### Lattice parameters a of crystals of space group R3c

Below are lattice parameters a for 7 crystals of space group R3c. They come from calculations with TPSS, carried out in VASP. The mean atomic mass is fixed by the formula and is not an output of the calculations.

```
crystal   a (Å)  mean atomic mass (u)
CsPbF3   6.9097                  79.4
HfZnO3   5.3049                  58.4
MgHfO3   5.2818                  50.2
ZnSnO3   5.3128                  46.4
ZnGeO3   5.0825                  37.2
MgTiO3   5.1011                  24.0
MgSiO3   4.8602                  20.1
```

Broadly, a higher mean atomic mass comes with a larger lattice parameter a in this table, although the pattern is not strict. Compare HfZnO3 and ZnSnO3: mean atomic mass 58.4 u and 46.4 u, lattice parameter a 5.3049 Å and 5.3128 Å. Here the crystal with the higher mean atomic mass has the smaller lattice parameter a, against the trend.